# Crystals with the rock-salt structure: calculated density, volume per atom and minimum direct gap

Using optB86b-vdW as implemented in VASP, we computed the density, volume per atom and minimum direct gap of 12 crystals with the rock-salt structure. The table below summarizes these values.

| crystal | density (g/cm³) | volume per atom (Å³) | minimum direct gap (eV) |
|---|---|---|---|
| ZnO | 6.79 | 9.955 | 2.2 |
| YN | 5.89 | 14.517 | 0.6 |
| CsF | 4.71 | 26.769 | 5.7 |
| SrSe | 4.55 | 30.366 | 2.7 |
| AlN | 4.08 | 8.344 | 5.7 |
| RbF | 3.90 | 22.239 | 5.8 |
| SrS | 3.67 | 27.102 | 2.9 |
| MgO | 3.56 | 9.402 | 4.8 |
| CaO | 3.37 | 13.799 | 4.0 |
| RbH | 2.74 | 26.224 | 2.9 |
| KF | 2.55 | 18.888 | 6.2 |
| LiCl | 2.13 | 16.521 | 6.5 |

The volume per atom ranges from 8.344 Å³ for AlN up to 30.366 Å³ for SrSe. Sorting the crystals by minimum direct gap brings no visible order to their volume per atom. The minimum direct gap of AlN (5.7 eV) is close to that of RbF (5.8 eV), whereas their volume per atom is clearly different (8.344 Å³ and 22.239 Å³).